Table of work function and density of states near the Fermi level: films that contain silicon

Calculated with PW91 in GPAW: work function and density of states near the Fermi level of 11 films that contain silicon. Geometries were taken from PBE relaxations done before these calculations.

| crystal | crystal structure | film | work function (eV) | DOS within 0.2 eV of the Fermi level (states/eV per atom) |
|---|---|---|---|---|
| PtSi(010) | Pnma | 3.6 Å | 4.979 | 0.605 |
| Ni2SiGe(110) | Pmm2 | 9.1 Å | 4.690 | 0.286 |
| MoSiC2(11-20) | P3m1 | 9.4 Å | 4.562 | 0.402 |
| TiSi2(010) | Fddd | 8.3 Å | 4.532 | 0.534 |
| WSi2(110) | I4/mmm | 6.9 Å | 4.366 | 0.720 |
| TaWSi2Ge2(100) | – | 8 Å, Ge at the surface | 4.327 | 0.682 |
| Si3Ge4SnPbC(010) | Cm | 7.8 Å | 4.186 | 0.296 |
| SiSn(100) | Pmma | 8.6 Å, H-capped | 4.135 | 0.044 |
| HfTiSi4(110) | F222 | 8.5 Å | 4.127 | 0.614 |
| TiSi(010) | – | 13 Å, Ti at the surface | 3.580 | 0.668 |
| ZrTiSi2(010) | Pmn2_1 | 6.8 Å | 2.777 | 0.574 |

WSi2(110) has the highest density of states near the Fermi level in the table, 0.720 states/eV per atom. SiSn(100) has the lowest, 0.044 states/eV per atom. In this table, work function and density of states near the Fermi level show no clear relation. Similar work function does not mean similar density of states near the Fermi level. For SiSn(100) and HfTiSi4(110), the work function is 4.135 eV and 4.127 eV, the density of states near the Fermi level 0.044 states/eV per atom and 0.614 states/eV per atom.